**Results for crystals of four elements: maximum zone-centre phonon frequency without LO shift, minimum optical phonon frequency, transverse speed of sound and Poisson's ratio**

The table below gives the maximum zone-centre phonon frequency without LO shift, minimum optical phonon frequency, transverse speed of sound and Poisson's ratio of 11 crystals of four elements, as calculated with MACE-MPA-0 in MACE.

```
crystal             max. phonon at Γ, no LO shift (cm⁻¹)  min. optical phonon at Γ (cm⁻¹)  transverse speed of sound (km/s)  Poisson's ratio
LuZnAlPd (F-43m)                                  213.48                               77                               1.2            0.436
ZrZnCu2Se4 (I-42m)                                239.08                               44                               1.4            0.419
LaInRh2Sb (I4mm)                                  192.31                               70                               1.6            0.370
Mg2HgSeS2 (P3m1)                                  324.40                               31                               1.9            0.367
Ga2InBiO6 (P-3m1)                                 605.74                               63                               2.9            0.328
Ba2TaOsO6 (P4/mmm)                                587.15                               92                               2.8            0.324
NaLiNi4O6 (P-3m1)                                 440.06                               59                               3.4            0.304
MnFeNi5Pd (Immm)                                  292.66                              111                               3.2            0.292
Ba2TaSbO6 (P4/mmm)                                654.08                             -150                               2.8            0.289
TiAl8CoNi4 (P2/m)                                 380.50                              102                               3.9            0.272
Ba2SrSn3O9 (P-3m1)                                710.21                              -92                               3.5            0.244
```

A tendency can be seen for the transverse speed of sound to be lower where the Poisson's ratio is higher. This does not hold for NaLiNi4O6 and Ba2TaSbO6. The Poisson's ratio of NaLiNi4O6 is higher (0.304 against 0.289), but its transverse speed of sound is higher, at 3.4 km/s against 2.8 km/s.

The mean Poisson's ratio is 0.286 among the 3 crystals that contain barium and 0.348 among the others. The Poisson's ratio is highest for LuZnAlPd (0.436) and lowest for Ba2SrSn3O9 (0.244). In the phonon table, imaginary frequencies have been written as negative values. When one of these is found, the structure cannot be regarded as stable in its present form. These results say nothing about whether each crystal can be made, and some of the crystals exist only on paper.